The table below lists the mean nearest-neighbour distance and formation energy of 9 crystals that contain iodine, calculated with PET-OMat-S in UPET.

```json
[
  {"crystal": "Ta2Se8I (I422)", "mean nearest-neighbour distance (Å)": 2.548, "formation energy (eV/atom)": -0.55},
  {"crystal": "Ca2CuI2Cl4 (I4/mmm)", "mean nearest-neighbour distance (Å)": 2.585, "formation energy (eV/atom)": -1.57},
  {"crystal": "Cs2LiSbIBr5 (Cm)", "mean nearest-neighbour distance (Å)": 2.859, "formation energy (eV/atom)": -1.35},
  {"crystal": "Na5I2Cl3 (C2/m)", "mean nearest-neighbour distance (Å)": 2.905, "formation energy (eV/atom)": -1.69},
  {"crystal": "La2Cu2I (P-6m2)", "mean nearest-neighbour distance (Å)": 2.926, "formation energy (eV/atom)": -0.65},
  {"crystal": "CuAgI2 (I4/mcm)", "mean nearest-neighbour distance (Å)": 2.969, "formation energy (eV/atom)": 0.12},
  {"crystal": "Cs2AlAuI6 (P4/mmm)", "mean nearest-neighbour distance (Å)": 3.070, "formation energy (eV/atom)": -0.95},
  {"crystal": "Li2GaInI6 (Fm-3m)", "mean nearest-neighbour distance (Å)": 3.211, "formation energy (eV/atom)": -0.60},
  {"crystal": "Cs3Sb2I9 (P-3m1)", "mean nearest-neighbour distance (Å)": 3.266, "formation energy (eV/atom)": -1.04}
]
```

The formation energy ranges from -1.69 eV/atom for Na5I2Cl3 to 0.12 eV/atom for CuAgI2. The mean nearest-neighbour distance and the formation energy do not appear to be related in any systematic way here. Calculations of this kind do not establish whether all of these crystals can be synthesised, and some of them exist only on paper.